The table below lists the elastic constant C44, bulk modulus and elastic constant C13 I have calculated so far for 15 crystals of space group P-62m, using PBE in VASP 6.6.1.

| crystal | C44 (GPa) | bulk modulus (GPa) | C13 (GPa) |
|---|---|---|---|
| Mg4PI5 | 13.5 | 22 | 11.5 |
| Mg4PCl5 | 17.5 | 33 | 14.2 |
| BaLiBi | 22.8 | 26 | 18.5 |
| Sc3CuTe2S3 | 0.9 | 41 | 26.0 |
| Sc3CuSe2S3 | 0.3 | 45 | 28.4 |
| Zn5TeC2 | 20.0 | 71 | 28.6 |
| Mg3ZnIn2 | 7.2 | 40 | 29.9 |
| MgAgP | 11.9 | 79 | 46.4 |
| TaAs | 63.6 | 137 | 99.6 |
| TaP | 81.3 | 160 | 116.8 |
| ZrTa2N3 | 153.5 | 279 | 137.2 |
| TaN | 186.2 | 307 | 163.2 |
| PdPtSi | 89.5 | 197 | 165.1 |
| ZrRuC | 135.1 | 248 | 179.6 |
| Ta2WN3 | 148.7 | 315 | 197.4 |

On the whole, a higher elastic constant C13 is mostly found in the crystals whose bulk modulus is higher. The trend does not hold for Sc3CuSe2S3 and Mg3ZnIn2. Although the bulk modulus of Sc3CuSe2S3 is higher (45 GPa compared with 40 GPa), its elastic constant C13 of 28.4 GPa is lower than the 29.9 GPa of Mg3ZnIn2. The 3 crystals that contain nitrogen have a mean bulk modulus of 300 GPa, while the others average 92 GPa.